### Computed values of elastic constant C13 and minimum optical phonon frequency for crystals of space group I-4

The table below contains 8 crystals of space group I-4, together with their elastic constant C13 and minimum optical phonon frequency as calculated in GPAW 26.7.0 with PBE.

```
crystal     C13 (GPa)  min. optical phonon at Γ (cm⁻¹)
Mg2SiSnN4      123.17                              224
Al5AsP4         58.82                              138
AlIn4P5         48.13                               76
ZnAg2SiSe4      43.70                               24
SiGeS4          20.64                              100
CaGa2Se4        19.13                               67
K2CdSiSe4       17.97                               36
ScAsO4           6.35                               65
```

The minimum optical phonon frequency ranges from 24 cm⁻¹ for ZnAg2SiSe4 to 224 cm⁻¹ for Mg2SiSnN4. Crystals with a higher minimum optical phonon frequency tend to have a higher elastic constant C13 as well. The tendency does not hold for every pair. For CaGa2Se4, the minimum optical phonon frequency is higher than for ZnAg2SiSe4 (67 cm⁻¹ and 24 cm⁻¹), but the elastic constant C13 is lower (19.13 GPa and 43.70 GPa). It should be borne in mind that such calculations do not establish whether every one of these crystals can be made. Some are known only on paper.